### Calculated density of states near the Fermi level and Fermi velocity of crystals of space group P3m1 that contain carbon

This exercise uses 10 crystals of space group P3m1 that contain carbon. Their density of states near the Fermi level and Fermi velocity come from calculations with PBEsol in FLEUR MaX-R8.1. The crystal structures were relaxed beforehand with PBE. Note the mean atomic mass column. It is taken from the formula, not from the calculations.

```
crystal,DOS within 0.2 eV of the Fermi level (states/eV per atom),mean Fermi velocity (×10⁵ m/s),mean atomic mass (u)
In2CO,0.198,4.048,64.4
TaWC,0.335,6.594,125.6
TaVC,0.391,2.572,81.3
VMoC,0.491,4.570,53.0
NbVC,0.577,2.377,52.0
TiMoC,0.631,2.016,51.9
CrMoC,0.664,4.214,53.3
HfMoC,0.666,2.135,95.5
TiVC,1.148,2.093,36.9
HfVC,1.212,2.078,80.5
```

Crystals with a higher Fermi velocity mostly have a lower density of states near the Fermi level. VMoC has a higher Fermi velocity than In2CO (4.570 ×10⁵ m/s against 4.048 ×10⁵ m/s). Yet its density of states near the Fermi level is higher: 0.491 states/eV per atom against 0.198 states/eV per atom. Likewise, CrMoC does not follow the trend when set beside TaVC. It has a higher Fermi velocity (4.214 ×10⁵ m/s against 2.572 ×10⁵ m/s). Yet its density of states near the Fermi level is higher (0.664 states/eV per atom against 0.391 states/eV per atom).